## Crystals that contain aluminium: effective hole mass and band gap

The data set contains 7 crystals that contain aluminium. For each, the effective hole mass and band gap were calculated with PW91, using ABINIT 10.8.3. Structural relaxation was carried out separately, with PBEsol, before the properties were computed.

\begin{tabular}{lrrr}
\hline
crystal & structure & hole mass (mₑ) & band gap (eV) \\
\hline
AlIn3As2P2 & Cm & 0.12 & 0.6 \\
Al3GaSb4 & P3m1 & 0.14 & 0.4 \\
GaAl3As4 & P3m1 & 0.21 & 1.1 \\
ScAl2GaN4 & P4mm & 0.32 & 0.8 \\
GaAl3N4 & P3m1 & 0.72 & 3.4 \\
ScAlInN3 & P3m1 & 0.72 & 1.7 \\
AlInO3 & R3c & 2.69 & 2.5 \\
\hline
\end{tabular}

The effective hole mass ranges from 0.12 mₑ for AlIn3As2P2 to 2.69 mₑ for AlInO3. Across the table, the effective hole mass mostly rises with the band gap, though not in every case. AlIn3As2P2 and Al3GaSb4 run against the tendency: with a band gap of 0.6 eV against 0.4 eV, AlIn3As2P2 has the larger band gap, whereas its effective hole mass, 0.12 mₑ against 0.14 mₑ, is smaller.